# Table: density of states near the Fermi level, distance to the site's neighbours and substitution energy for point defects in crystals that contain tungsten

The table lists density of states near the Fermi level, distance to the site's neighbours and substitution energy for 7 point defects in crystals that contain tungsten, calculated with r2SCAN in VASP 6.6.1.

| crystal | crystal structure | defect | DOS within 0.4 eV of the Fermi level (states/eV per atom) | mean distance to neighbours (Å) | substitution energy (eV) |
|---|---|---|---|---|---|
| WMo3N4 | P-3m1 | V-doped, cell of 32 atoms | 0.40 | 2.18 | -2.2 |
| TaWN2 | P-6m2 | O-doped, cell of 36 atoms | 0.37 | 2.30 | -0.3 |
| HfW2 | cubic Laves | Mo-doped, cell of 24 atoms | 0.42 | 2.68 | 0.0 |
| Ta2W | P4/mmm | Hf-doped, cell of 24 atoms | 0.90 | 2.91 | 0.4 |
| Ti3WSi4 | Pmm2 | Mn-doped, cell of 32 atoms | 0.52 | 2.70 | 1.0 |
| TiAl6W | C2/m | Cd-doped, cell of 24 atoms | 0.26 | 2.83 | 1.2 |
| W | bcc | La-doped, cell of 32 atoms | 0.44 | 2.80 | 4.5 |

- At the top in substitution energy stands La-doped W with 4.5 eV, at the bottom V-doped WMo3N4 with -2.2 eV.
- As a rule, where the distance to the site's neighbours is larger, the substitution energy is higher too.
- Exceptions exist, among them Hf-doped Ta2W and La-doped W. The distance to the site's neighbours of Hf-doped Ta2W is larger (2.91 Å versus 2.80 Å), while its substitution energy is lower (0.4 eV versus 4.5 eV).

The energies describe neutral defects, with atoms exchanged against the pure elements.